### Computed effective electron mass, effective hole mass and density for crystals that contain sodium

The following table holds 13 crystals that contain sodium together with their effective electron mass, effective hole mass and density, all calculated by me with r2SCAN in VASP 6.6.1.

```
crystal            structure  electron mass (mₑ)  hole mass (mₑ)  density (g/cm³)
Rb2NaSbCl6             Fm-3m                0.59            2.20              2.9
NaGeNO                   R3m                0.37            1.37              3.0
Na2SrSiS4              P-42c                0.50            1.34              2.3
KNaH2SeS                  Pm                0.39            0.97              2.2
NaLaPb2O6              I-42m                0.20            0.74              7.7
Na6AgAuO2              Fm-3m                0.24            0.57              4.2
NaLiB2C2               P-3m1                0.44            0.55              2.5
NaCaP                  P-62m                0.32            0.53              2.3
NaBiTeSe                P3m1                0.51            0.29              4.9
NaSrIn3P4              P-43m                0.08            0.28              3.9
NaGeI3                   R3m                0.27            0.22              3.5
NaPbI3      cubic perovskite                0.18            0.15              4.0
NaGeI3      cubic perovskite                0.07            0.03              4.0
```

Crystals with a larger effective electron mass mostly have a larger effective hole mass as well. One counterexample is NaBiTeSe compared with NaGeNO. Its effective electron mass is larger (0.51 mₑ versus 0.37 mₑ), while its effective hole mass is smaller (0.29 mₑ versus 1.37 mₑ). The 3 crystals that contain iodine have a mean effective electron mass of 0.17 mₑ. For the others the mean is 0.36 mₑ. The effective electron mass is largest for Rb2NaSbCl6, with 0.59 mₑ, and smallest for NaGeI3 (cubic perovskite), with 0.07 mₑ.